**Crystals of space group F-43m that contain silver: elastic constant C12, elastic constant C11 and volume per atom**

The table lists elastic constant C12, elastic constant C11 and volume per atom for 11 crystals of space group F-43m that contain silver, calculated with MACE-MPA-0 in MACE 0.3.16.

| crystal | C12 (GPa) | C11 (GPa) | volume per atom (Å³) |
|---|---|---|---|
| CuAgAuSn | 94.28 | 78 | 18.030 |
| Ag2AuSn | 76.37 | 66 | 19.524 |
| GaInAgPt | 101.91 | 64 | 18.311 |
| MnAlAgPt | 146.46 | 153 | 15.391 |
| ErNi4Ag | 109.18 | 217 | 14.006 |
| LiInAgPd | 75.43 | 81 | 17.120 |
| LiAgPtSn | 86.82 | 93 | 17.201 |
| CoAg2Sn | 99.45 | 101 | 16.881 |
| TaAlAgRu | 194.15 | 171 | 15.810 |
| TaAlAgIr | 200.01 | 161 | 16.157 |
| InNi2Ag | 123.52 | 109 | 15.044 |

Where the volume per atom is larger, the elastic constant C11 is usually lower. The trend breaks for TaAlAgRu and InNi2Ag. Although the volume per atom of TaAlAgRu is larger, at 15.810 Å³ against 15.044 Å³, its elastic constant C11 of 171 GPa is higher than the 109 GPa of InNi2Ag. For the remaining entries the mean volume per atom is 15.977 Å³, against 17.909 Å³ for the 4 that contain tin. Of all entries, Ag2AuSn reaches the largest volume per atom (19.524 Å³), while ErNi4Ag has the smallest (14.006 Å³).